## Computed band gap and effective electron mass for a set of crystals that contain germanium

Using GPAW at the GLLB-SC level, we have calculated the band gap and effective electron mass of 15 crystals that contain germanium. The results are collected in the table below. The crystal structures had previously been relaxed with PBE. The column for mean atomic mass is taken from the formula and is not a result of the calculations.

```
crystal        structure  band gap (eV)  mean atomic mass (u)  electron mass (mₑ)
SiGeO4              P2_1           7.09                 27.45                0.67
BaSr2MgGe2O8       P-3m1           6.82                 43.58                0.46
HfGe3F10            Pmmm           5.10                 41.88                0.64
Mg3ZnSi2Ge2N8         P1           4.83                 28.24                0.30
SiGeO4            P2_1/c           4.83                 27.45                0.39
Zr2HfGeO8           Imm2           4.63                 46.80                0.70
HfSiGeN4          P2_1/m           3.90                 47.89                0.43
SiGeSnN4          P2_1/m           3.00                 39.35                0.28
SiGe4SnN8            I-4           2.71                 39.24                0.22
Zr2HfGeO8          P-4m2           2.53                 46.80                0.46
NaInGeS4            P6_3           2.49                 48.38                0.24
Si8GeSnC10          C222           2.42                 26.81                0.32
Si5Ge3             P-43m           0.89                 44.79                0.32
Si21Ge2Sn           Cmm2           0.55                 35.57                0.21
Si3Ge3SnC             Cm           0.45                 54.11                0.25
```

- A larger effective electron mass is, for the most part, accompanied by a larger band gap.
- One exception is Zr2HfGeO8 (P-4m2) relative to Mg3ZnSi2Ge2N8. The effective electron mass is 0.46 mₑ for Zr2HfGeO8 (P-4m2) and 0.30 mₑ for Mg3ZnSi2Ge2N8, but the band gap of Zr2HfGeO8 (P-4m2), 2.53 eV, is smaller than the 4.83 eV of Mg3ZnSi2Ge2N8.
- The mean effective electron mass is 0.56 mₑ for the 4 crystals that contain hafnium and 0.33 mₑ for all others.
- The effective electron mass is largest for Zr2HfGeO8 (Imm2), at 0.70 mₑ, and smallest for Si21Ge2Sn, at 0.21 mₑ.